# Crystals that contain calcium: formation energy, elastic constant C11 and bulk modulus

For this comparison I took 18 crystals that contain calcium and calculated their formation energy, elastic constant C11 and bulk modulus with PBEsol, using Quantum ESPRESSO.

```
crystal       structure  formation energy (eV/atom)  C11 (GPa)  bulk modulus (GPa)
SrCa2Sb2          P-3m1                       -1.04         60                  33
Ca2Pb      antifluorite                       -0.55         63                  31
Ca2AsI             R-3m                       -1.51         70                  34
CaAl2Se4            I-4                       -1.14         75                  29
Ca2PI              R-3m                       -1.52         77                  37
Ca2PCl             R-3m                       -1.72         81                  39
Ca4PdS6            R-3c                       -1.59         84                  49
Sr2CaSe3          P-3m1                       -2.06         86                  48
CaCl2          fluorite                       -2.44         95                  44
CaLiP             P-62m                       -1.07         97                  53
Ca3SeS2           P-3m1                       -2.16        108                  58
SrCa2SbN         P4/mmm                       -1.11        124                  58
Ca3BiN            Pm-3m                       -1.13        126                  59
CaCd2P2           P-3m1                       -0.59        128                  63
CaHfN2           P4/nmm                       -1.53        142                 126
Ca2MgAsN         P4/mmm                       -1.06        158                  72
Sr2CaO3           P-3m1                       -2.87        180                 100
BaCaNb2O6         Fm-3m                       -2.89        370                 190
```

I see a general tendency for the elastic constant C11 to be higher when the bulk modulus is higher. It is a tendency, not a law. The tendency does not hold for SrCa2Sb2 compared with CaAl2Se4. Although the bulk modulus of SrCa2Sb2 is higher (33 GPa against 29 GPa), its elastic constant C11, 60 GPa, is lower than the 75 GPa of CaAl2Se4. Ca4PdS6 and CaCl2 also go against the trend. With 49 GPa, the bulk modulus of Ca4PdS6 is higher than the 44 GPa of CaCl2, but its elastic constant C11 is lower, at 84 GPa compared with 95 GPa. BaCaNb2O6 has the highest elastic constant C11 here (370 GPa), while SrCa2Sb2 sits at the other end with 60 GPa. I should add that calculations of this kind say nothing about whether every one of these crystals can be made. Some exist only on paper.